The table below lists the ionisation energy and minimum direct gap of 9 films with (110) faces, all calculated with PBEsol in GPAW. Structures: relaxed earlier with r2SCAN, then used as they were.

```
crystal          crystal structure    film  ionisation energy (eV)  minimum direct gap (eV)
MgTe(110)                rock salt   4.2 Å                   5.086                     1.50
Li3ICl2(110)                I4/mmm   5.5 Å                   6.609                     5.48
LiCl(110)                rock salt  14.3 Å                   6.437                     5.21
AlN(110)               zinc blende   6.2 Å                   5.748                     2.74
CaC2(110)                   I4/mmm  10.8 Å                   4.988                     1.74
SnSiO4(110)                 C222_1   5.1 Å                   8.085                     2.97
HfSnO4(110)                 I4_1md   7.2 Å                   7.795                     2.24
GaAs(110)              zinc blende   6.1 Å                   5.017                     0.83
MgPb2Te2Se(110)               I4mm  12.6 Å                   4.548                     1.24
```

Minimum direct gap and ionisation energy tend to move together here. The crystals with a larger minimum direct gap mostly show a higher ionisation energy. Compare Li3ICl2(110) and SnSiO4(110): Li3ICl2(110) has a minimum direct gap of 5.48 eV and SnSiO4(110) one of 2.97 eV, so Li3ICl2(110) has the larger minimum direct gap. Its ionisation energy is lower, though: 6.609 eV for Li3ICl2(110), 8.085 eV for SnSiO4(110). The minimum direct gap runs from 0.83 eV for GaAs(110) up to 5.48 eV for Li3ICl2(110).